# Comparing volume per atom, band gap, Young's modulus and effective electron mass across crystals that contain tellurium

I calculated the volume per atom, band gap, Young's modulus and effective electron mass of 14 crystals that contain tellurium with PBEsol. The program used was VASP. The results are collected in the table. Not every crystal here has been made. Some exist only on paper. The calculations do not tell us which ones can be made.

| crystal | structure | volume per atom (Å³) | band gap (eV) | Young's modulus (GPa) | electron mass (mₑ) |
|---|---|---|---|---|---|
| CsKMgTe2 | P-4m2 | 40.775 | 1.3 | 18 | 0.25 |
| Mg3Zn3Te5Se | P31m | 29.472 | 1.0 | 42 | 0.11 |
| Na2Sb2Te3Se | Pm | 29.425 | 0.7 | 47 | 0.14 |
| Te8O | C2 | 29.020 | 0.3 | 45 | 0.17 |
| ZnAlSbTe | R3m | 28.663 | 1.1 | 67 | 0.11 |
| NaGa2TlTe4 | I422 | 28.485 | 0.8 | 40 | 0.18 |
| In4TeS3 | Pm | 25.244 | 0.4 | 49 | 0.30 |
| AlGaTeS2 | Imm2 | 24.978 | 1.9 | 48 | 0.34 |
| Zn5TeSe3S | Imm2 | 22.785 | 1.0 | 74 | 0.10 |
| Al2Cu2TeS3 | C2 | 19.995 | 1.2 | 85 | 0.22 |
| TiFeTe | half-Heusler | 16.318 | 1.0 | 208 | 0.67 |
| BeTeO4 | I-4 | 14.944 | 2.7 | 41 | 0.66 |
| GeTeO4 | Cmmm | 11.890 | 0.4 | 202 | 0.86 |
| TeSeO6 | R-3 | 10.633 | 1.0 | 254 | 0.43 |

Among these crystals, the Young's modulus is highest for TeSeO6, with 254 GPa. It is lowest for CsKMgTe2, with 18 GPa. The columns for Young's modulus and volume per atom show a trend. The volume per atom mostly decreases as the Young's modulus increases. One exception can be seen when ZnAlSbTe is compared with BeTeO4. ZnAlSbTe has the higher Young's modulus, 67 GPa against 41 GPa. But its volume per atom is larger, 28.663 Å³ against 14.944 Å³. The 4 crystals that contain oxygen have a mean Young's modulus of 136 GPa. The other crystals have a mean Young's modulus of 68 GPa.